**Overview of maximum gap near the Fermi level and maximum atomic spin moment in chlorine-doped crystals**

Below are the maximum gap near the Fermi level and maximum atomic spin moment of 12 chlorine-doped crystals. All values were calculated with PBEsol using the unnamed plane-wave code.

\begin{tabular}{lrrrr}
\hline
crystal & crystal structure & defect & max. gap near the Fermi level (eV) & max. spin moment of an atom (μB) \\
\hline
CsBe2BO3F2 & R32 & Cl-doped, cell of 36 atoms & 5.747 & 0.110 \\
GeSnSeS3 & P1 & Cl-doped, cell of 36 atoms & 0.748 & 0.143 \\
Li7BiO6 & R3 & Cl-doped, cell of 28 atoms & 1.924 & 0.155 \\
Ba3SrTa2O9 & P6\_3/m & Cl-doped, cell of 30 atoms & 3.338 & 0.164 \\
LuScSi2O7 & C2 & Cl-doped, cell of 33 atoms & 3.879 & 0.192 \\
ZrTiO4 & Pmc2\_1 & Cl-doped, cell of 24 atoms & 2.617 & 0.206 \\
Na4SeSO8 & F222 & Cl-doped, cell of 28 atoms & 2.765 & 0.220 \\
YScSiO5 & C2 & Cl-doped, cell of 32 atoms & 4.204 & 0.223 \\
ZnWO4 & P2/c & Cl-doped, cell of 24 atoms & 2.615 & 0.282 \\
MgTiO3 & – & Cl-doped, sheet, cell of 30 atoms & 2.909 & 0.284 \\
Ni2SiO4 & spinel & Cl-doped, cell of 28 atoms & 0.512 & 1.540 \\
GdTaO4 & C2/c & Cl-doped, cell of 24 atoms & 3.437 & 6.769 \\
\hline
\end{tabular}

For this set of crystals, maximum atomic spin moment and maximum gap near the Fermi level vary without any clear connection. The largest maximum gap near the Fermi level in the table belongs to Cl-doped CsBe2BO3F2 (5.747 eV), the smallest to Cl-doped Ni2SiO4 (0.512 eV).